Sheets that contain selenium compared by band gap, mean nearest-neighbour distance and energy above the bulk

I run r2SCAN+D3(BJ) calculations in the unnamed code for 6 sheets that contain selenium, and the table shows the resulting band gap, mean nearest-neighbour distance and energy above the bulk.

| crystal | form | band gap (eV) | mean nearest-neighbour distance (Å) | energy above the bulk (J/m²) |
|---|---|---|---|---|
| Cu2Bi2SeSO2 | 2 layers | 0.0 | 2.32 | 2.59 |
| Nb2PdSe2S4 | 2 layers | 0.0 | 2.43 | 0.47 |
| V2Se | single layer | 0.0 | 2.54 | 0.75 |
| GeSn2Se5S | 2 layers | 0.7 | 2.59 | 0.32 |
| ZrSeS | 2 layers | 0.9 | 2.61 | 0.35 |
| Sn4Se5S3 | 2 layers | 1.1 | 2.63 | 0.31 |

I see a tendency for the mean nearest-neighbour distance to be larger in crystals whose band gap is larger.